Density of states near the Fermi level and formation energy across crystals of space group Pmm2

For 14 crystals of space group Pmm2, density of states near the Fermi level and formation energy were calculated with r2SCAN, using GPAW 26.7.0. The results are tabulated below. Mean atomic mass follows directly from composition and needs no calculation.

| crystal | mean atomic mass (u) | DOS within 0.2 eV of the Fermi level (states/eV per atom) | formation energy (eV/atom) |
|---|---|---|---|
| LuYZrTa | 134 | 0.97 | 0.23 |
| In4CuAg3 | 106 | 0.32 | 0.04 |
| ZnAg6Sn | 104 | 0.32 | 0.02 |
| Ru5Mo3 | 99 | 1.00 | 0.02 |
| Ag3P | 89 | 0.27 | 0.23 |
| In2B2Sb3As | 86 | 0.12 | 0.27 |
| Cu5PdSn2 | 83 | 0.29 | −0.08 |
| YAl3Sb4 | 82 | 0.32 | −0.17 |
| ZrHf2TiSi4 | 76 | 0.40 | −0.49 |
| ZrNbSiGe | 71 | 0.46 | −0.42 |
| ZrTiTa2N4 | 70 | 0.34 | −1.53 |
| WMo3C4 | 65 | 0.19 | −0.22 |
| ZrTaV2Si4 | 61 | 0.60 | −0.32 |
| Ti2NbMoSi4 | 50 | 0.42 | −0.38 |

- Crystals with a higher mean atomic mass mostly have a higher formation energy as well.
- The tendency does not hold for In4CuAg3 and In2B2Sb3As. Despite a higher mean atomic mass (106 u against 86 u), In4CuAg3 has a lower formation energy, 0.04 eV/atom against 0.27 eV/atom.
- The highest formation energy in the table belongs to In2B2Sb3As (0.27 eV/atom), the lowest to ZrTiTa2N4 (−1.53 eV/atom).